For 9 crystals of space group P6/mmm that contain germanium, the volume per atom and maximum atomic spin moment were calculated with PBEsol using the unnamed code, and the results are collected in the table below. Mean atomic masses are included for reference. They are fixed by the composition and do not come from the calculations.

```
crystal   volume per atom (Å³)  mean atomic mass (u)  max. spin moment of an atom (μB)
Mn3ZnGe2                 14.34                  62.6                               1.5
VCo6Ge6                  12.34                  64.6                               0.8
MnCoGe2                  13.89                  64.8                               1.7
GaCo3Ge2                 13.43                  65.3                               0.2
Mn3CdGe2                 15.74                  70.4                               2.3
Mn3Ge2Sn                 15.40                  71.5                               2.0
HfFe6Ge6                 12.94                  73.0                               1.3
Mn3Ge2Pb                 15.77                  86.2                               2.0
MnIrGe2                  15.85                  98.1                               1.8
```

At 15.85 Å³, the volume per atom of MnIrGe2 exceeds that of every other entry, and at 12.34 Å³, the volume per atom of VCo6Ge6 is below all the rest. The maximum atomic spin moment and the volume per atom broadly rise together: entries whose maximum atomic spin moment is larger mostly have a volume per atom that is larger too. One departure from the trend involves Mn3CdGe2 and MnIrGe2. The maximum atomic spin moment is 2.3 μB for Mn3CdGe2 and 1.8 μB for MnIrGe2, whereas the volume per atom is 15.74 Å³ and 15.85 Å³ respectively, so the volume per atom of Mn3CdGe2 is smaller despite its larger maximum atomic spin moment.